For 9 point defects in crystals that contain fluorine, we calculated the defect formation energy, outward shift of the neighbours and density of states near the Fermi level. The calculations used PBEsol and were carried out in the unnamed plane-wave code.

```
crystal       crystal structure                                     defect  defect formation energy (eV)  mean outward shift of neighbours (Å)  DOS within 0.4 eV of the Fermi level (states/eV per atom)
CsAgF3                   I4/mcm               Ag vacancy, cell of 29 atoms                           1.4                                  0.27                                                       0.24
Ta2F                       Fmmm                F vacancy, cell of 35 atoms                           2.5                                  0.28                                                       0.71
Rb2AgPdF6                I4/mmm                F vacancy, cell of 29 atoms                           2.7                                 −0.20                                                       0.22
TiCoF6                    Fm-3m                F vacancy, cell of 31 atoms                           4.1                                  0.06                                                       0.45
Sr2Fe2Se2OF2             I4/mmm               Sr vacancy, cell of 35 atoms                           4.9                                  0.23                                                       0.57
KFeF3                    I4/mcm  F vacancy (site 2 of 2), cell of 29 atoms                           5.1                                 −0.13                                                       0.65
V6O7F5                     Amm2  O vacancy (site 1 of 3), cell of 35 atoms                           5.4                                 −0.19                                                       0.57
NbFeF6                    Fm-3m               Nb vacancy, cell of 31 atoms                           5.5                                  0.27                                                       0.33
Ba6NO3F2                   C2/m  O vacancy (site 1 of 2), cell of 35 atoms                           6.0                                  0.10                                                       0.27
```

Of all the crystals here, the F vacancy in Ta2F has the highest density of states near the Fermi level, at 0.71 states/eV per atom. The F vacancy in Rb2AgPdF6 has the lowest, at 0.22 states/eV per atom. In this table, the outward shift of the neighbours and the density of states near the Fermi level show no clear relation.

The defects carry no charge. Their energies refer to atoms exchanged with the pure elements.